# The band gaps of crystals of space group Amm2

In this example, VASP and optB86b-vdW were used to calculate the band gaps for 8 crystals of space group Amm2, and the results are collected in the table below. The structures used here were relaxed beforehand with a different method, PBEsol. Strictly speaking, the mean atomic mass is not a result of these calculations but a value that follows from the formula.

```
crystal	mean atomic mass (u)	band gap (eV)
Ca2ZrGeO6	34.0	3.0
Sr2ZrGeO6	43.5	2.4
Ba2ZrGeO6	53.5	2.2
Ga3AlAs4	67.0	0.6
Ta2NbN3	82.8	0.0
FeCoB2	34.1	0.0
GaCuTeS	73.2	0.0
WMo	139.9	0.0
```

A clear trend appears in Ca2ZrGeO6 3.0 eV, Sr2ZrGeO6 2.4 eV, Ba2ZrGeO6 2.2 eV. Going down the group for the one element that changes, the band gap goes down at every step. One trend stands out: when the mean atomic mass is higher, the band gap is in most cases smaller.

Exceptions do occur, such as Ga3AlAs4 compared with FeCoB2. With 67.0 u against 34.1 u, Ga3AlAs4 has the higher mean atomic mass, but its band gap (0.6 eV) is larger than that of FeCoB2 (0.0 eV). Two crystals, Ca2ZrGeO6 and FeCoB2, have nearly equal mean atomic mass (34.0 u, 34.1 u). Their band gap, on the other hand, is clearly different: 3.0 eV compared with 0.0 eV.